Maximum zone-centre phonon frequency without LO shift, density and formation energy of crystals of space group P3m1

For 6 crystals of space group P3m1, the maximum zone-centre phonon frequency without LO shift, density and formation energy were calculated with PET-OMAD-S using UPET, and the results are collected in the table. The mean atomic mass was derived from the formula of each crystal rather than calculated.

| crystal | max. phonon at Γ, no LO shift (cm⁻¹) | density (g/cm³) | formation energy (eV/atom) | mean atomic mass (u) |
|---|---|---|---|---|
| RuMoN2 | 652.2 | 9.4 | -0.0353 | 56.3 |
| GaIn3AsN3 | 553.1 | 6.5 | 0.0631 | 66.4 |
| Si3Sn2Pb3 | 474.2 | 6.8 | 0.2208 | 117.9 |
| ScAlP2 | 386.3 | 2.4 | -0.6968 | 33.5 |
| Mg3SeS2 | 362.3 | 2.5 | -1.3433 | 36.0 |
| Zn3TeS2 | 329.9 | 4.9 | -0.6208 | 64.6 |

The maximum zone-centre phonon frequency without LO shift ranged from 329.9 cm⁻¹ for Zn3TeS2 to 652.2 cm⁻¹ for RuMoN2, so these two crystals had the lowest and the highest maximum zone-centre phonon frequency without LO shift in the set. The density and the maximum zone-centre phonon frequency without LO shift mostly rose together: crystals with a higher density generally showed a higher maximum zone-centre phonon frequency without LO shift. Against this tendency, Zn3TeS2 had a higher density than ScAlP2 (4.9 g/cm³ against 2.4 g/cm³) but a maximum zone-centre phonon frequency without LO shift that was lower (329.9 cm⁻¹ against 386.3 cm⁻¹).